**The mean nearest-neighbour distance, minimum optical phonon frequency, minimum direct gap and formation energy of crystals of space group Imm2**

The following table contains the mean nearest-neighbour distance, minimum optical phonon frequency, minimum direct gap and formation energy of 10 crystals of space group Imm2. These values were obtained by calculation with r2SCAN, run in the unnamed plane-wave code.

| crystal | mean nearest-neighbour distance (Å) | min. optical phonon at Γ (cm⁻¹) | minimum direct gap (eV) | formation energy (eV/atom) |
|---|---|---|---|---|
| NaLaZr2O6 | 2.1485 | 18.08 | 4.36 | −3.456 |
| Sc3GaInN5 | 2.1943 | −75.98 | 1.58 | −1.290 |
| AlGa2N3 | 1.9068 | 180.32 | 2.96 | −0.968 |
| Zn3Te2Se | 2.5236 | 57.12 | 1.59 | −0.644 |
| Al5Sb2As3 | 2.4989 | 63.42 | 1.06 | −0.461 |
| Ga2InP3 | 2.3884 | 81.65 | 1.70 | −0.460 |
| GaIn2P3 | 2.4289 | 70.38 | 1.27 | −0.410 |
| Ga5SbAs4 | 2.4707 | 57.73 | 0.52 | −0.396 |
| Al3Sb2P | 2.4801 | 71.58 | 1.19 | −0.386 |
| Ga3Sb2P | 2.4644 | 59.79 | 0.51 | −0.290 |

No crystal in the table exceeded NaLaZr2O6 in minimum direct gap (4.36 eV), and none fell below Ga3Sb2P (0.51 eV). Crystals with a higher formation energy tended to have a smaller minimum direct gap. One exception was Ga2InP3, whose formation energy of −0.460 eV/atom was higher than the −1.290 eV/atom of Sc3GaInN5, while its minimum direct gap, 1.70 eV, was larger than that of Sc3GaInN5, 1.58 eV. A mean minimum direct gap of 0.82 eV was found for the 4 crystals that contain antimony, against 2.24 eV for the rest. A negative number in this table denoted an imaginary phonon frequency. Its presence indicated that the crystal was not stable in the structure considered.